# Table of surface energy and mean nearest-neighbour distance for films with (001) faces

The table lists the surface energy and mean nearest-neighbour distance of 17 films with (001) faces, calculated with SevenNet-0 in SevenNet.

| crystal | crystal structure | film | surface energy (J/m²) | mean nearest-neighbour distance (Å) |
|---|---|---|---|---|
| Co(001) | fcc | 3.5 Å | 2.15 | 2.417 |
| Fe2Ru(001) | Fmmm | 12.4 Å | 1.99 | 2.427 |
| LiAlO2(001) | P4_12_12 | 7.8 Å | 1.56 | 1.770 |
| HfTi4N4(001) | I4/m | 4.2 Å | 1.43 | 2.007 |
| FeGe(001) | P2_13 | 6.9 Å | 1.25 | 2.400 |
| RuGe(001) | P2_13 | 9.8 Å | 1.18 | 2.480 |
| TaNO(001) | C2/m | 19.2 Å | 1.06 | 1.950 |
| HfN(001) | rock salt | 15.9 Å | 1.06 | 2.197 |
| Al12Mo(001) | Im-3 | 3.8 Å | 1.05 | 2.706 |
| Ga2O3(001) | C2/m | 11.3 Å | 0.97 | 1.870 |
| CoGe(001) | P2_13 | 9.3 Å | 0.95 | 2.363 |
| NiPd2IrGe2(001) | P-4m2 | 6.4 Å | 0.94 | 2.594 |
| LaTaO4(001) | P2_1/c | 11.5 Å | 0.80 | 2.000 |
| TaAlO4(001) | C2/m | 6.2 Å | 0.66 | 1.875 |
| Sr2VO4(001) | I4/mmm | 6.4 Å | 0.60 | 2.130 |
| SrSi2(001) | P4_132 | 4.9 Å | 0.55 | 2.668 |
| NaSb(001) | P2_1/c | 5.5 Å | 0.14 | 3.033 |

Across these crystals, the mean nearest-neighbour distance gives no clear indication of the surface energy.